Bulk modulus and maximum zone-centre phonon frequency without LO shift computed for crystals that contain selenium

The table lists bulk modulus and maximum zone-centre phonon frequency without LO shift for 15 crystals that contain selenium, calculated with PET-OMAD-S+D3(BJ) in UPET.

```json
[
  {"crystal": "BiSbSe3", "structure": "R3m", "bulk modulus (GPa)": 49.39, "max. phonon at Γ, no LO shift (cm⁻¹)": 200},
  {"crystal": "Mo4TeSe4S3", "structure": "Cm", "bulk modulus (GPa)": 71.87, "max. phonon at Γ, no LO shift (cm⁻¹)": 432},
  {"crystal": "GaBiSeO6", "structure": "P312", "bulk modulus (GPa)": 153.45, "max. phonon at Γ, no LO shift (cm⁻¹)": 694},
  {"crystal": "LiInCd2Se4", "structure": "I-42m", "bulk modulus (GPa)": 44.56, "max. phonon at Γ, no LO shift (cm⁻¹)": 372},
  {"crystal": "Zn3TeSe2", "structure": "P6_3mc", "bulk modulus (GPa)": 61.40, "max. phonon at Γ, no LO shift (cm⁻¹)": 245},
  {"crystal": "MgZnSe2", "structure": "R3m", "bulk modulus (GPa)": 57.29, "max. phonon at Γ, no LO shift (cm⁻¹)": 306},
  {"crystal": "InCd2CuSe4", "structure": "I-42m", "bulk modulus (GPa)": 61.23, "max. phonon at Γ, no LO shift (cm⁻¹)": 212},
  {"crystal": "ZnCdSe2", "structure": "P3m1", "bulk modulus (GPa)": 59.99, "max. phonon at Γ, no LO shift (cm⁻¹)": 220},
  {"crystal": "CdSe", "structure": "zinc blende", "bulk modulus (GPa)": 56.32, "max. phonon at Γ, no LO shift (cm⁻¹)": 177},
  {"crystal": "Sb2Se3", "structure": "R-3m", "bulk modulus (GPa)": 49.49, "max. phonon at Γ, no LO shift (cm⁻¹)": 205},
  {"crystal": "ScSbTe2Se", "structure": "P2_1/m", "bulk modulus (GPa)": 40.78, "max. phonon at Γ, no LO shift (cm⁻¹)": 255},
  {"crystal": "MgZnSe2", "structure": "P6_3mc", "bulk modulus (GPa)": 56.94, "max. phonon at Γ, no LO shift (cm⁻¹)": 342},
  {"crystal": "Mg5Te3Se2", "structure": "I-4m2", "bulk modulus (GPa)": 42.80, "max. phonon at Γ, no LO shift (cm⁻¹)": 304},
  {"crystal": "Mg5Te2Se2S", "structure": "Imm2", "bulk modulus (GPa)": 45.62, "max. phonon at Γ, no LO shift (cm⁻¹)": 336},
  {"crystal": "ZnCd3Se4", "structure": "Cm", "bulk modulus (GPa)": 57.72, "max. phonon at Γ, no LO shift (cm⁻¹)": 209}
]
```

No clear link between maximum zone-centre phonon frequency without LO shift and bulk modulus appears in these data. Of all entries, GaBiSeO6 has the highest bulk modulus and ScSbTe2Se the lowest bulk modulus, at 153.45 GPa and 40.78 GPa.

These calculations do not show whether all of these crystals can be made. Some exist only on paper.